**Values of minimum direct gaps for a set of crystals that contain molybdenum**

For 7 crystals that contain molybdenum, I calculated the minimum direct gaps with LDA in GPAW, and the results are in the table below. Before these calculations, I relaxed the structures with rVV10. As for the mean atomic mass, that is taken from the formula rather than calculated.

```
crystal    structure  mean atomic mass (u)  minimum direct gap (eV)
WMoO6             Pm                  47.0                     2.30
WMo3S8         P-6m2                  60.7                     1.40
W3MoS8         P-6m2                  75.3                     1.35
WMoTe2S2        P3m1                  99.9                     1.15
Mo4Te7Se          Pm                 113.0                     0.77
WMoTe2Se2       P3m1                 115.5                     0.49
WMoTe4          Pmma                 131.7                     0.83
```

In terms of minimum direct gap, the range runs from 0.49 eV for WMoTe2Se2 up to 2.30 eV for WMoO6. Broadly speaking, a crystal with a higher mean atomic mass has a smaller minimum direct gap, but the pattern is not strict.

Compare WMoTe4 with Mo4Te7Se. The mean atomic mass of WMoTe4 is higher (131.7 u against 113.0 u), and still its minimum direct gap of 0.83 eV is larger than that of Mo4Te7Se, which is 0.77 eV. Averaged over the 4 crystals that contain tellurium, the minimum direct gap comes to 0.81 eV. For the rest it is 1.68 eV.